## Oxygen vacancies: gap between filled and empty levels, maximum shift of a host atom and outward shift of the neighbours

We ran PBEsol calculations in the unnamed code on 13 oxygen vacancies, and what you see in the table are the resulting gap between filled and empty levels, maximum shift of a host atom and outward shift of the neighbours.

```
crystal     crystal structure                                               defect  gap between filled and empty levels (eV)  max. shift of a host atom (Å)  mean outward shift of neighbours (Å)
SiO2                     Ima2            O vacancy (site 3 of 3), cell of 35 atoms                                      5.32                            0.3                                 -0.34
K3NbO8                  I-42m            O vacancy (5-fold site), cell of 23 atoms                                      2.75                            0.6                                 -0.62
Sc2Ga2SiO8               C2/m  O vacancy (next to 3 Ga and 1 Sc), cell of 38 atoms                                      2.56                            0.7                                 -0.09
MgZnO2                 Pmc2_1            O vacancy (site 1 of 2), cell of 31 atoms                                      2.15                            0.2                                 -0.09
LuGaO3                   C2/m            O vacancy (site 2 of 3), cell of 29 atoms                                      2.14                            0.4                                 -0.35
Mg2GeSnO6                  R3            O vacancy (site 2 of 2), cell of 39 atoms                                      2.09                            0.2                                  0.02
MgZn7O8                  Amm2            O vacancy (site 1 of 5), cell of 31 atoms                                      1.73                            0.2                                 -0.20
Mg2ZnCdO4                Pmm2            O vacancy (site 1 of 4), cell of 31 atoms                                      1.61                            0.3                                 -0.02
GaIn3O6                    R3            O vacancy (site 2 of 2), cell of 39 atoms                                      1.03                            0.3                                 -0.01
MgCr2O4              I4_1/amd                          O vacancy, cell of 27 atoms                                      0.83                            0.1                                 -0.07
Zn3CdO4                  P3m1            O vacancy (site 2 of 4), cell of 31 atoms                                      0.23                            0.3                                 -0.14
CaTiO3       cubic perovskite                          O vacancy, cell of 39 atoms                                      0.00                            0.2                                  0.05
V2Mn2O7                  C2/m            O vacancy (3-fold site), cell of 32 atoms                                      0.00                            0.4                                  0.25
```

A crystal with a larger gap between filled and empty levels here usually has a smaller outward shift of the neighbours, though it isn't a strict rule. If you compare the O vacancy in Mg2GeSnO6 with the O vacancy in Zn3CdO4, it goes against the trend. The O vacancy in Mg2GeSnO6 has the larger gap between filled and empty levels (2.09 eV against 0.23 eV), and still its outward shift of the neighbours (0.02 Å) is larger than that of the O vacancy in Zn3CdO4 (-0.14 Å).